Calculated volume per atom and formation energy of crystals that contain tin

This table records the volume per atom and formation energy calculated for 15 crystals that contain tin. UPET 0.3.1 was used with PET-OMat-S throughout. The column of mean atomic mass was derived from the formulas alone.

| crystal | mean atomic mass (u) | volume per atom (Å³) | formation energy (eV/atom) |
|---|---|---|---|
| GeSn2C (P-4m2) | 80.5 | 22.64 | 0.60 |
| SiSn11 (Cm) | 111.2 | 35.30 | 0.04 |
| TiSi3SnC3 (P3m1) | 35.9 | 14.10 | 0.33 |
| Si3Sn2Pb3 (Cm) | 117.9 | 31.83 | 0.34 |
| SnGeSiC (Pmm2) | 57.9 | 18.82 | 0.41 |
| InAgAu2Sn4 (P2/m) | 136.4 | 25.85 | -0.06 |
| NbSi2SnC2 (P3m1) | 48.6 | 15.14 | 0.37 |
| In2Pd9Sn (P-3m1) | 108.8 | 16.46 | -0.47 |
| Hf2CoCuSn2 (P3m1) | 119.5 | 18.54 | -0.36 |
| Na2CdSnSe4 (C2/m) | 74.1 | 25.09 | -0.71 |
| Cr2MoSn6 (C222) | 101.4 | 21.26 | 0.32 |
| Si10GeSn8C (P1) | 65.8 | 24.62 | 0.21 |
| Al3Cu2Sn (Fmm2) | 54.5 | 16.42 | -0.04 |
| Ti3SnC2 (P6_3/mmc) | 47.7 | 13.39 | -0.83 |
| La2Zn6GeSn2 (Amm2) | 89.1 | 21.54 | -0.40 |

The volume per atom tended to follow the mean atomic mass. Crystals whose mean atomic mass was higher generally showed a larger volume per atom. Hf2CoCuSn2 and Na2CdSnSe4 went against this. With a mean atomic mass of 119.5 u, Hf2CoCuSn2 exceeded Na2CdSnSe4, at 74.1 u, yet the volume per atom of Hf2CoCuSn2 was 18.54 Å³ and thus smaller than the 25.09 Å³ of Na2CdSnSe4. The values for In2Pd9Sn and Si10GeSn8C did not follow the tendency either. The mean atomic mass was 108.8 u for In2Pd9Sn and 65.8 u for Si10GeSn8C, so it was higher for In2Pd9Sn, and yet the volume per atom of In2Pd9Sn, at 16.46 Å³, was smaller than the 24.62 Å³ of Si10GeSn8C. The volume per atom ranged from 13.39 Å³ for Ti3SnC2 to 35.30 Å³ for SiSn11. For Si3Sn2Pb3 the mean atomic mass was 117.9 u and the volume per atom 31.83 Å³. For Hf2CoCuSn2 the mean atomic mass was almost the same, 119.5 u, while the volume per atom was clearly different, 18.54 Å³.